## Calculated values of gap between filled and empty levels and defect formation energy: point defects in crystals that contain tin

Listed here are 10 point defects in crystals that contain tin together with their gap between filled and empty levels and defect formation energy, as calculated in CP2K at the PBE level.

| crystal | crystal structure | defect | gap between filled and empty levels (eV) | defect formation energy (eV) |
|---|---|---|---|---|
| Si3Ge4Sn | P3m1 | Si vacancy (site 1 of 6), cell of 47 atoms | 0.000 | 2.257 |
| Si6Ge5Sn | P3m1 | Ge interstitial, cell of 37 atoms | 0.000 | 2.571 |
| SiGeSn2 | R3m | Sn-on-Ge antisite, cell of 28 atoms | 0.000 | 0.160 |
| SiSn7 | P-43m | Sn vacancy (next to 1 Si and 3 Sn), cell of 31 atoms | 0.000 | 1.495 |
| SnS2 | – | Sn-on-S antisite, sheet, cell of 36 atoms | 0.597 | 0.744 |
| Si3GeSn2N8 | C2 | Ge-on-Sn antisite, cell of 28 atoms | 1.650 | -0.865 |
| Si2Ge3SnN8 | Imm2 | Sn-on-Si antisite, cell of 28 atoms | 1.696 | 4.099 |
| CdSnF6 | R-3 | Sn interstitial, cell of 33 atoms | 1.888 | 0.075 |
| Ba2ZrSnO6 | Fm-3m | Sn-on-Zr antisite, cell of 40 atoms | 2.417 | 6.468 |
| Hf3SnO8 | P-43m | O interstitial, cell of 25 atoms | 3.046 | 2.031 |

The defect formation energy is highest for the Sn-on-Zr antisite in Ba2ZrSnO6, at 6.468 eV, and lowest for the Ge-on-Sn antisite in Si3GeSn2N8, at -0.865 eV. No clear trend links the defect formation energy to the gap between filled and empty levels among these crystals.

Only neutral defects are considered, and the pure elements serve as the source and sink of atoms for their energies.